**Calculated mean nearest-neighbour distance and formation energy for crystals of space group C2 that contain arsenic**

Table of mean nearest-neighbour distance and formation energy for 16 crystals of space group C2 that contain arsenic. The calculations were done in UPET 0.3.1 with PET-OMat-S. Mean atomic mass comes straight from the formula, not from the calculations.

| crystal | mean nearest-neighbour distance (Å) | formation energy (eV/atom) | mean atomic mass (u) |
|---|---|---|---|
| Co6AsP | 2.258 | -0.1827 | 57.4 |
| Zn2Si2As3P | 2.350 | -0.2202 | 55.3 |
| Ga2In4As5N | 2.405 | -0.1476 | 82.3 |
| Al7As4P3 | 2.414 | -0.5414 | 41.5 |
| Zn2Ge2As3P | 2.416 | -0.1684 | 66.5 |
| Ga4Ag2As2SeS3 | 2.426 | -0.4120 | 68.3 |
| GaAlAs2 | 2.483 | -0.4054 | 61.6 |
| ZnSiSbAs | 2.487 | -0.0486 | 72.5 |
| Zn2Pb2As3P | 2.500 | -0.0267 | 100.1 |
| Cd2Ge2BiAs2P | 2.508 | -0.0041 | 95.0 |
| Al2GaIn2As5 | 2.522 | -0.3454 | 72.8 |
| Ta3Nb2VAs3P3 | 2.533 | -0.7051 | 91.4 |
| Nb3AsP2 | 2.554 | -0.8707 | 69.3 |
| Cd2Sn2AsP3 | 2.575 | -0.1122 | 78.8 |
| Al2Ga2Sb3As | 2.581 | -0.1966 | 79.2 |
| TaGaAs | 2.641 | -0.2095 | 108.5 |

On the whole, crystals with a larger mean nearest-neighbour distance also have a higher mean atomic mass, though not every pair follows this. Not every pair follows it. For Nb3AsP2 the mean nearest-neighbour distance is 2.554 Å and for Ga2In4As5N it is 2.405 Å, but the mean atomic mass of Nb3AsP2 (69.3 u) is lower than that of Ga2In4As5N (82.3 u). TaGaAs comes out with the largest mean nearest-neighbour distance, 2.641 Å. The smallest mean nearest-neighbour distance belongs to Co6AsP, at 2.258 Å. With mean nearest-neighbour distance values of 2.487 Å and 2.500 Å, ZnSiSbAs and Zn2Pb2As3P are almost level, yet their mean atomic masses differ clearly (72.5 u against 100.1 u). Keep in mind that these calculations say nothing about whether every crystal here can actually be made. Some exist only on paper.